Vanadium-doped crystals that contain oxygen and their calculated distance to the site's neighbours, change in volume per atom, maximum atomic spin moment and gap between filled and empty levels

The table lists the distance to the site's neighbours, change in volume per atom, maximum atomic spin moment and gap between filled and empty levels of 9 vanadium-doped crystals that contain oxygen, as calculated with r2SCAN in the unnamed code.

```
crystal    crystal structure                     defect  mean distance to neighbours (Å)  change in volume (%)  max. spin moment of an atom (μB)  gap between filled and empty levels (eV)
Sr2ZnMoO6               I4/m  V-doped, cell of 40 atoms                            1.881                 -1.50                              0.09                                       0.0
Ba2ZrTiO6              Fm-3m  V-doped, cell of 40 atoms                            2.013                 -0.98                              0.69                                       0.7
SiO2                  P3_221  V-doped, cell of 27 atoms                            1.773                  3.56                              0.79                                       0.8
SrSnO3                  Imma  V-doped, cell of 30 atoms                            1.960                 -2.13                              0.86                                       0.8
MgCdSn2O6                 R3  V-doped, cell of 40 atoms                            1.973                 -1.45                              0.79                                       0.8
HfO2                P4_2/nmc  V-doped, cell of 48 atoms                            1.824                  0.27                              0.82                                       0.8
Sr2SnO4                 Cmce  V-doped, cell of 28 atoms                            1.950                 -2.51                              0.85                                       0.9
MgTi2O5                 Cmcm  V-doped, cell of 48 atoms                            1.958                 -0.26                              0.77                                       1.2
MgO                rock salt  V-doped, cell of 54 atoms                            2.140                  0.35                              2.37                                       2.1
```

Crystals with a larger gap between filled and empty levels tend to have a larger maximum atomic spin moment as well. This tendency is not followed by V-doped MgTi2O5 and V-doped SrSnO3. Although V-doped MgTi2O5 has the larger gap between filled and empty levels (1.2 eV against 0.8 eV), its maximum atomic spin moment is smaller (0.77 μB against 0.86 μB). The 3 crystals that contain magnesium have a mean gap between filled and empty levels of 1.4 eV, the others one of 0.7 eV.